## Table of mean nearest-neighbour distance and density of states near the Fermi level, films that contain lithium

Listed: mean nearest-neighbour distance and density of states near the Fermi level of 8 films that contain lithium. All values were calculated with r2SCAN in VASP 6.6.1.

```
crystal        crystal structure    film  mean nearest-neighbour distance (Å)  DOS within 0.2 eV of the Fermi level (states/eV per atom)
Li2InNi(110)               F-43m  10.8 Å                               2.5797                                                       0.45
LiTiO2(001)             I4_1/amd   4.2 Å                               2.0109                                                       0.32
LiPd2Sn(110)             Heusler   4.4 Å                               2.6803                                                       0.42
LiC6(10-10)               P6/mmm   7.5 Å                               1.4843                                                       0.27
LiCdPtSn(110)              F-43m   9.2 Å                               2.7690                                                       0.31
LiIn(110)              CsCl type  18.9 Å                               2.9620                                                       0.31
LiBi(110)                 P4/mmm  11.8 Å                               3.1175                                                       0.36
Li2CdGe(110)             Heusler   6.7 Å                               2.6864                                                       0.39
```

No tendency linking the mean nearest-neighbour distance to the density of states near the Fermi level can be made out from these values. The density of states near the Fermi level ranges from 0.27 states/eV per atom for LiC6(10-10) to 0.45 states/eV per atom for Li2InNi(110).